Calculated change in volume per atom, distance to the site's neighbours and maximum gap near the Fermi level for point defects in crystals that contain magnesium

Here are 6 point defects in crystals that contain magnesium together with their change in volume per atom, distance to the site's neighbours and maximum gap near the Fermi level. These values are calculated, not measured: the method is PBEsol, and the program is VASP.

```
crystal    crystal structure                                                                 defect  change in volume (%)  mean distance to neighbours (Å)  max. gap near the Fermi level (eV)
Mg2ZnO3               I4/mmm                      6.67% N, +0.75% biaxial strain in the (001) plane                   0.6                             2.09                                2.02
MgCdTe2                  R3m  As-doped, +0.75% biaxial strain in the (0001) plane, cell of 28 atoms                  -0.8                             2.59                                1.10
Mg2TeSe               Pmn2_1                                              S-doped, cell of 32 atoms                  -2.4                             2.48                                1.98
MgZnSi2O6                 R3                                             Sb-doped, cell of 40 atoms                   6.5                             2.31                                2.79
Mg3TeC                 Pm-3m                                             Se-doped, cell of 40 atoms                  -1.0                             3.11                                0.81
MgTa2O6             P4_2/mnm                                                               12.5% Zr                   1.3                             2.08                                3.06
```

In most rows, the maximum gap near the Fermi level is smaller when the distance to the site's neighbours is larger. This is a tendency rather than a strict rule. Compare Sb-doped MgZnSi2O6 and Mg2ZnO3 with 6.67% N. Sb-doped MgZnSi2O6 has the larger distance to the site's neighbours, 2.31 Å against 2.09 Å. But its maximum gap near the Fermi level, 2.79 eV, is larger than the 2.02 eV of Mg2ZnO3 with 6.67% N. A useful pair to look at is Mg2ZnO3 with 6.67% N and MgTa2O6 with 12.5% Zr. With a distance to the site's neighbours of 2.09 Å and 2.08 Å they are close, yet the maximum gap near the Fermi level is 2.02 eV for Mg2ZnO3 with 6.67% N and 3.06 eV for MgTa2O6 with 12.5% Zr.